# Table of mean nearest-neighbour distance and Debye temperature for crystals of three elements

We computed the mean nearest-neighbour distance and Debye temperature of 12 crystals of three elements at the PET-OMAD-S level in UPET 0.3.1, and the table gathers the values.

\begin{tabular}{lrr}
\hline
crystal & mean nearest-neighbour distance (Å) & elastic Debye temperature (K) \\
\hline
NaLi3H4 (Pm-3m) & 2.1296 & 724.8 \\
ReW3O12 (Im-3m) & 1.8841 & 582.8 \\
TaNbC2 (P4/mmm) & 2.2226 & 531.0 \\
RuOsSi2 (P4/mmm) & 2.5313 & 466.1 \\
RbMgF3 (cubic perovskite) & 2.1986 & 455.5 \\
Al6CuRu2 (C2/m) & 2.5890 & 430.9 \\
LaRu2P2 (I4/mmm) & 2.4953 & 368.9 \\
ZrTaAl2 (P4/mmm) & 2.8993 & 366.3 \\
Al3CuAg (Cm) & 2.6447 & 333.1 \\
NaAgS (Cmcm) & 2.5433 & 221.9 \\
NaPt2S3 (R-3m) & 2.4408 & 188.7 \\
AuPdSn8 (C222) & 2.7930 & 135.6 \\
\hline
\end{tabular}

ZrTaAl2 has the largest mean nearest-neighbour distance in the table, at 2.8993 Å, and ReW3O12 has the smallest mean nearest-neighbour distance, at 1.8841 Å. Crystals with a larger mean nearest-neighbour distance mostly show a lower Debye temperature, although not every pair need follow this. Al6CuRu2 and NaPt2S3 run against this pattern. Al6CuRu2 has the larger mean nearest-neighbour distance (2.5890 Å vs. 2.4408 Å), and still its Debye temperature, 430.9 K, is higher than the 188.7 K found for NaPt2S3. The tendency also fails for ZrTaAl2 compared with NaAgS. The mean nearest-neighbour distance of ZrTaAl2 is larger (2.8993 Å against 2.5433 Å), and yet its Debye temperature is higher than that of NaAgS (366.3 K against 221.9 K). RuOsSi2 and NaAgS have almost the same mean nearest-neighbour distance (2.5313 Å and 2.5433 Å) but a clearly different Debye temperature: 466.1 K against 221.9 K.